Calculated values of the density of states near the Fermi level and work function are reported here for 6 films that contain aluminium. All calculations were carried out in the unnamed code at the r2SCAN level. Before the values were calculated, the structures were relaxed with PBEsol.

```
crystal                                   film  DOS within 0.2 eV of the Fermi level (states/eV per atom)  work function (eV)
Ti5Al12Co5Si8(010)     10 Å, Si at the surface                                                       0.59                 4.5
Al13Co6Ni3Ir6Si2(110)   8 Å, Si at the surface                                                       0.46                 4.6
Ti5Al12Co5Pt8(010)     10 Å, Pt at the surface                                                       0.66                 4.6
TiAl4Co(010)           10 Å, Al at the surface                                                       0.62                 4.3
Ti5Al12Co5Ge8(010)     10 Å, Ge at the surface                                                       0.54                 4.4
Al5Co2NiIr2(110)        8 Å, Al at the surface                                                       0.58                 4.4
```

The values show no evident connection between the density of states near the Fermi level and the work function. The density of states near the Fermi level ranges from 0.46 states/eV per atom for Al13Co6Ni3Ir6Si2(110) to 0.66 states/eV per atom for Ti5Al12Co5Pt8(010).